Computed density, band gap, effective electron mass and volume per atom of crystals that contain gallium

For 12 crystals that contain gallium, density, band gap, effective electron mass and volume per atom were calculated with LDA in CP2K 2026.2. The table sums up what came out.

<table>
<tr><th>crystal</th><th>structure</th><th>density (g/cm³)</th><th>band gap (eV)</th><th>electron mass (mₑ)</th><th>volume per atom (Å³)</th></tr>
<tr><td>YGaO3</td><td>R3c</td><td>6.260</td><td>3.9</td><td>0.480</td><td>11.0</td></tr>
<tr><td>YGaN2</td><td>P3m1</td><td>5.418</td><td>1.0</td><td>0.148</td><td>14.3</td></tr>
<tr><td>ZnAlGaO4</td><td>R3m</td><td>5.294</td><td>2.0</td><td>0.278</td><td>10.1</td></tr>
<tr><td>AlGa5As6</td><td>Pm</td><td>5.137</td><td>0.6</td><td>0.038</td><td>22.2</td></tr>
<tr><td>AlGa2SbAs2</td><td>Imm2</td><td>5.026</td><td>0.5</td><td>0.042</td><td>24.1</td></tr>
<tr><td>Ga2InN3</td><td>P6_3/mcm</td><td>5.024</td><td>0.8</td><td>0.147</td><td>16.3</td></tr>
<tr><td>Al3Ga2InSb4P2</td><td>C2</td><td>4.718</td><td>0.3</td><td>0.071</td><td>25.9</td></tr>
<tr><td>Al3Ga4As7</td><td>R3m</td><td>4.712</td><td>0.9</td><td>0.057</td><td>22.3</td></tr>
<tr><td>Al2GaBAs4</td><td>Pmm2</td><td>4.540</td><td>0.7</td><td>0.424</td><td>19.9</td></tr>
<tr><td>GaP</td><td>wurtzite</td><td>4.243</td><td>1.3</td><td>0.174</td><td>19.7</td></tr>
<tr><td>Al4GaAs5</td><td>R3m</td><td>4.112</td><td>1.3</td><td>0.100</td><td>22.3</td></tr>
<tr><td>Al4GaP5</td><td>R3m</td><td>2.768</td><td>1.4</td><td>0.325</td><td>19.9</td></tr>
</table>

Of all the crystals listed, YGaO3 has the largest effective electron mass (0.480 mₑ) and AlGa5As6 the smallest (0.038 mₑ). In most cases a larger volume per atom goes along with a smaller effective electron mass.

The trend breaks for Al2GaBAs4 and YGaN2. With 19.9 Å³ against 14.3 Å³, the volume per atom of Al2GaBAs4 is larger, while its effective electron mass of 0.424 mₑ is larger than the 0.148 mₑ of YGaN2. Close volume per atom values do not guarantee close effective electron mass values. Al2GaBAs4 and GaP sit at 19.9 Å³ and 19.7 Å³ for volume per atom, but at 0.424 mₑ and 0.174 mₑ for effective electron mass.

As a rule, band gaps calculated with LDA are smaller than the measured ones.